Crystals of space group Imm2 that contain arsenic: shear modulus and lattice parameter a

Below are shear modulus and lattice parameter a of 12 crystals of space group Imm2 that contain arsenic. The values come from PBEsol calculations run in the unnamed plane-wave code.

| crystal | shear modulus (GPa) | a (Å) |
|---|---|---|
| Ga3As2N | 51.99 | 3.7255 |
| Al5AsP3N | 48.39 | 3.7678 |
| Ga5As4P | 45.09 | 3.9737 |
| Al3AsP2 | 43.61 | 3.9160 |
| Al3As2P | 41.56 | 3.9662 |
| Ga2InAsP2 | 41.45 | 3.9778 |
| Ga3SbAsP | 40.25 | 4.0593 |
| Ga3SbAs2 | 38.24 | 4.1095 |
| Sr2Ca2As2O | 34.33 | 4.5890 |
| AlGa2Sb2As | 33.77 | 4.2241 |
| Ga2In3As5 | 31.59 | 4.1778 |
| In5AsP3N | 31.47 | 4.0751 |

Ga3As2N has the highest shear modulus, 51.99 GPa. In5AsP3N has the lowest, 31.47 GPa. Crystals with a higher shear modulus mostly have a smaller lattice parameter a. Sr2Ca2As2O and In5AsP3N go against this tendency. Sr2Ca2As2O has the higher shear modulus (34.33 GPa against 31.47 GPa), yet its lattice parameter a is larger: 4.5890 Å against 4.0751 Å. Mean shear modulus: 34.84 GPa for the 3 crystals that contain indium, 41.91 GPa for the rest.